For 14 barium vacancies, the outward shift of the neighbours, maximum shift of a host atom and maximum gap near the Fermi level were calculated with r2SCAN using VASP, and the results are collected in the table below.

```
crystal     crystal structure                                      defect  mean outward shift of neighbours (Å)  max. shift of a host atom (Å)  max. gap near the Fermi level (eV)
BaZnAsF                P4/nmm                Ba vacancy, cell of 31 atoms                                   0.3                          0.255                                0.69
Ba3MgNb2O9              P-3m1  Ba vacancy (site 1 of 2), cell of 29 atoms                                   0.0                          0.065                                2.78
BaO                 rock salt                Ba vacancy, cell of 31 atoms                                   0.3                          0.265                                2.63
Ba2CaWO6                 I4/m                Ba vacancy, cell of 29 atoms                                   0.1                          0.322                                2.83
BaAg2SnSe4               I222                Ba vacancy, cell of 31 atoms                                   0.0                          0.289                                0.65
BaClF                  P4/nmm                Ba vacancy, cell of 23 atoms                                   0.2                          0.226                                6.50
BaI2                    P-62m  Ba vacancy (site 1 of 2), cell of 26 atoms                                   0.0                          0.287                                3.25
Ba2SrWO6                  R-3                Ba vacancy, cell of 29 atoms                                   0.2                          0.283                                3.08
Ba3Mn2O8                 R-3m  Ba vacancy (6-fold site), cell of 25 atoms                                   0.1                          0.153                                1.07
Ba2ZrSnO6              P4/mmm                Ba vacancy, cell of 29 atoms                                   0.1                          0.118                                3.83
Ba2CdWO6                Fm-3m                Ba vacancy, cell of 29 atoms                                   0.1                          0.134                                3.33
BaCd2P2                 P-3m1                Ba vacancy, cell of 29 atoms                                   0.1                          0.090                                1.15
BaS                 rock salt                Ba vacancy, cell of 31 atoms                                   0.2                          0.165                                2.55
BaTiO3                   P4mm                Ba vacancy, cell of 29 atoms                                   0.0                          0.109                                2.20
```

The maximum gap near the Fermi level does not appear to follow the outward shift of the neighbours in any consistent way here. The Ba vacancy in BaClF tops the table for maximum gap near the Fermi level with 6.50 eV, while the Ba vacancy in BaAg2SnSe4 comes last with 0.65 eV.